### Crystals that contain zirconium: longitudinal speed of sound, transverse speed of sound and mean nearest-neighbour distance

The table lists the longitudinal speed of sound, transverse speed of sound and mean nearest-neighbour distance of 11 crystals that contain zirconium, calculated with HSE06 in VASP 6.6.1.

| crystal | longitudinal speed of sound (km/s) | transverse speed of sound (km/s) | mean nearest-neighbour distance (Å) |
|---|---|---|---|
| BaZrO3 (cubic perovskite) | 6.960 | 4.0 | 2.27 |
| ZrHfSiGeO8 (I-4m2) | 7.675 | 4.1 | 1.75 |
| ZrSiGeSnO8 (I-4m2) | 7.857 | 4.1 | 1.75 |
| Zr2SiGeO8 (I-4m2) | 8.368 | 4.4 | 1.76 |
| ZrSiS4 (I4_1/amd) | 6.721 | 3.7 | 2.20 |
| Ba2ZrTiO6 (Fm-3m) | 7.192 | 4.2 | 2.17 |
| Ba2ZrTiO6 (P4mm) | 6.649 | 4.0 | 2.13 |
| MgZrAlIr (F-43m) | 5.424 | 2.9 | 2.77 |
| ZrIrSb (half-Heusler) | 5.101 | 2.8 | 2.73 |
| ZrSiSe4 (I4_1/amd) | 4.947 | 2.7 | 2.35 |
| ZrSiO4 (I4_1/amd) | 8.941 | 4.8 | 1.71 |

Of all entries, MgZrAlIr has the largest mean nearest-neighbour distance (2.77 Å) and ZrSiO4 the smallest mean nearest-neighbour distance (1.71 Å). Crystals with a larger mean nearest-neighbour distance mostly have a lower longitudinal speed of sound. BaZrO3 and Ba2ZrTiO6 (P4mm) run counter to this tendency. The mean nearest-neighbour distance of BaZrO3 (2.27 Å) exceeds that of Ba2ZrTiO6 (P4mm) (2.13 Å), whereas the longitudinal speed of sound of BaZrO3 (6.960 km/s) is higher than that of Ba2ZrTiO6 (P4mm) (6.649 km/s).